### The substitution energy and distance to the site's neighbours of point defects in crystals that contain germanium from calculation

Below are the substitution energy and distance to the site's neighbours of 6 point defects in crystals that contain germanium, all calculated with PET-MAD-S 1.6 using UPET.

| crystal | crystal structure | defect | substitution energy (eV) | mean distance to neighbours (Å) |
|---|---|---|---|---|
| Li2GePbS4 | I-42m | Al-doped, cell of 32 atoms | -1.4 | 2.24 |
| SrGaGeH | P3m1 | La-doped, cell of 36 atoms | -0.4 | 2.40 |
| SiGe5 | I-4m2 | Al-doped, cell of 30 atoms | -0.1 | 2.46 |
| LaAl2Ge2 | P-3m1 | Zn-doped, cell of 30 atoms | -0.1 | 2.59 |
| Ni3IrSi3Ge | Pm | Ga-doped, cell of 32 atoms | 0.2 | 2.55 |
| Ge3Sn | P3m1 | Sb-doped, cell of 36 atoms | 0.3 | 2.76 |

At the top of the substitution energy range is Sb-doped Ge3Sn with 0.3 eV, and at the bottom is Al-doped Li2GePbS4 with -1.4 eV. Where the substitution energy is higher, the distance to the site's neighbours is mostly larger too. Against this trend, Ga-doped Ni3IrSi3Ge has a distance to the site's neighbours of 2.55 Å, which is smaller than the 2.59 Å of Zn-doped LaAl2Ge2, although its substitution energy of 0.2 eV is higher than the -0.1 eV of Zn-doped LaAl2Ge2. I treat the defects as neutral and give their energies for atoms exchanged with the pure elements.